For 11 arsenic-doped crystals, the change in volume per atom and distance to the site's neighbours were computed with PBE+D3(BJ). The program used was VASP. The table summarises the results.

```
crystal      crystal structure                      defect  change in volume (%)  mean distance to neighbours (Å)
HfSnS4                    P3m1  As-doped, cell of 24 atoms                  -1.0                           2.6794
ZrHf2SeS5                 P3m1  As-doped, cell of 36 atoms                  -0.3                           2.6480
NbWSe2S2                  P3m1  As-doped, cell of 24 atoms                   0.3                           2.5755
WMoTe2S2                  P3m1  As-doped, cell of 36 atoms                  -1.4                           2.5694
HfTiSe3S                  P3m1  As-doped, cell of 24 atoms                  -0.9                           2.5545
W3MoSe6S2                   Pm  As-doped, cell of 24 atoms                  -0.6                           2.5415
Pt2TeS3                   P3m1  As-doped, cell of 24 atoms                   0.6                           2.5392
MoSeS                     P3m1  As-doped, cell of 36 atoms                  -0.6                           2.5346
PtSn2Se2S4                P3m1  As-doped, cell of 36 atoms                  -1.2                           2.4793
Ga3InTe2Se2               P3m1  As-doped, cell of 32 atoms                  -1.1                           2.4784
Ga4Se3S                   P3m1  As-doped, cell of 32 atoms                  -0.1                           2.4268
```

The change in volume per atom does not follow the distance to the site's neighbours in any clear way here. Of the crystals in the table, As-doped Pt2TeS3 has the largest change in volume per atom, 0.6 %, and As-doped WMoTe2S2 has the smallest, -1.4 %. The crystals As-doped Pt2TeS3 and As-doped MoSeS agree closely in distance to the site's neighbours (2.5392 Å against 2.5346 Å) but differ markedly in change in volume per atom (0.6 % against -0.6 %).